### Crystals that contain sulfur and their band gaps

For 15 crystals that contain sulfur, the band gaps were calculated with HSE06@PBE. The program used was GPAW 26.7.0. The table below shows the results. The structures used here are not relaxed with the same method. They were relaxed earlier with PBE. Unlike the other columns, the mean atomic mass is fixed by the formula and needs no calculation.

```
crystal	structure	mean atomic mass (u)	band gap (eV)
BaSr7Zn4S12	Pm	58.2	3.40
ZnCd3Se2S2	Cm	78.1	1.58
Zn2SeS	P-4m2	60.4	2.53
Hf2P2S	P-3m1	90.2	0.58
K4GeCS6	P-62m	36.1	2.64
AgBS2	R3m	45.7	1.43
Mg3Se2S	P3m1	43.8	3.50
Al2CdS4	I-4	42.1	3.74
Pb3TeSeS	Imm2	143.4	0.70
CaZrS3	Pnma	45.5	2.32
Mg5ZnHg2Se4S4	P1	64.5	2.28
CdPbSeS	Cm	107.7	1.87
ZnS2	Pa-3	43.2	2.47
NaSbSeS	R3m	63.9	1.39
ZnSO4	Pnma	26.9	5.83
```

- The band gap is largest for ZnSO4, at 5.83 eV, and smallest for Hf2P2S, at 0.58 eV.
- Crystals with a larger band gap mostly have a lower mean atomic mass. This is a tendency, not a strict rule.
- The tendency does not hold for BaSr7Zn4S12 and ZnS2. For BaSr7Zn4S12, the band gap is 3.40 eV and the mean atomic mass is 58.2 u. For ZnS2, they are 2.47 eV and 43.2 u. So BaSr7Zn4S12 has the larger band gap but the higher mean atomic mass.